### Survey of mean nearest-neighbour distance, density and lattice parameter c across crystals of space group C222_1 that contain phosphorus

This section reports calculated mean nearest-neighbour distance, density and lattice parameter c for 7 crystals of space group C222_1 that contain phosphorus. All values come from GFN1-xTB calculations carried out in tblite.

```
crystal    mean nearest-neighbour distance (Å)  density (g/cm³)  c (Å)
Al3AsP2                                 2.3912            2.813  5.560
Al3As2P                                 2.3851            3.368  5.567
AlGa2P3                                 2.4069            3.248  5.616
Ga3AsP2                                 2.4512            4.177  5.685
AlGaIn3P5                               2.4878            4.051  5.823
In3AsP2                                 2.5901            4.929  6.007
In3As2P                                 2.5973            5.284  6.045
```

There is a general tendency for the density to be higher where the lattice parameter c is larger, although the pattern is not strict. One departure from the trend involves AlGa2P3 and Al3As2P. The lattice parameter c is 5.616 Å for AlGa2P3 and 5.567 Å for Al3As2P, whereas the density is 3.248 g/cm³ and 3.368 g/cm³ respectively, so the density of AlGa2P3 is lower despite its larger lattice parameter c. The highest density in the table belongs to In3As2P (5.284 g/cm³). The lowest density belongs to Al3AsP2 (2.813 g/cm³).